Calculated mean nearest-neighbour distances of crystals of three elements

The table lists the mean nearest-neighbour distances of 17 crystals of three elements, as calculated with MACE-MPA-0+D3(BJ) in MACE. The mean atomic mass is included for reference and follows from the formula rather than from the calculations.

```
crystal	structure	mean nearest-neighbour distance (Å)	mean atomic mass (u)
LiHO	R3m	1.32	7.98
GaPO4	I-4	1.59	27.45
Mg5CdO6	C2/m	2.09	27.49
TiSnO4	P6_3mc	1.83	38.43
Na3SbS4	I-43m	2.56	39.87
Zr3HfO8	Amm2	2.08	48.35
Cu2GeS3	Cc	2.24	49.32
Ca3SbN	Pm-3m	2.60	51.20
LuScO3	I4/mcm	2.14	53.58
LuScO3	C2/m	2.13	53.58
CsNiCl3	P6_3/mmc	2.64	59.59
ZrHf2O6	P-3m1	2.18	60.47
ZrHfS4	P-3m1	2.55	66.33
NaSbSe2	R-3m	2.91	75.67
CsPbCl3	cubic perovskite	3.08	89.29
Sn6Se11S	Cm	2.70	89.61
In4Te3S3	Cm	2.65	93.83
```

The mean nearest-neighbour distance ranges from 1.32 Å for LiHO to 3.08 Å for CsPbCl3. Where the mean atomic mass is higher, the mean nearest-neighbour distance is mostly larger too. One exception is given by LuScO3 (C2/m), whose mean atomic mass (53.58 u) is higher than that of Na3SbS4 (39.87 u) while its mean nearest-neighbour distance (2.13 Å) is smaller than that of Na3SbS4 (2.56 Å).